**Maximum zone-centre phonon frequency without LO shift and minimum optical phonon frequency: calculated values for crystals of space group P4mm**

For 11 crystals of space group P4mm, the maximum zone-centre phonon frequency without LO shift and minimum optical phonon frequency were calculated with MACE-MPA-0 in MACE 0.3.16. The results are listed in the table below. No calculation is involved in the mean atomic mass, which follows from the composition given by the formula.

```
crystal       mean atomic mass (u)  max. phonon at Γ, no LO shift (cm⁻¹)  min. optical phonon at Γ (cm⁻¹)
Zr2Ge2TeO                     78.6                                 296.1                             -212
LaInCu2Te2O2                  83.5                                 406.3                               23
ZrNb5CN5                      53.2                                 614.7                               43
Mn2AlGaPb2                   103.5                                 239.6                               50
Fe2Pd3Pt3                    127.0                                 206.1                               90
BaNi2AsP                      72.1                                 307.4                               95
Mn2FeNi4Pt                    74.4                                 233.9                              103
TaCo3Ru3W                    105.6                                 225.4                              107
MnFeCoPt                      91.2                                 253.0                              111
TiAlIrRu                      92.0                                 367.3                              130
TiAlCoNi                      48.1                                 357.9                              165
```

Knowing the minimum optical phonon frequency of a crystal in this table does not allow a useful estimate of its maximum zone-centre phonon frequency without LO shift. Of the crystals listed, TiAlCoNi has the highest minimum optical phonon frequency, 165 cm⁻¹, and Zr2Ge2TeO has the lowest, -212 cm⁻¹. The 3 crystals that contain cobalt have a mean minimum optical phonon frequency of 128 cm⁻¹. For the others the mean is 40 cm⁻¹.

A negative value in the phonon table is an imaginary frequency. It follows that the structure is not stable in the form considered.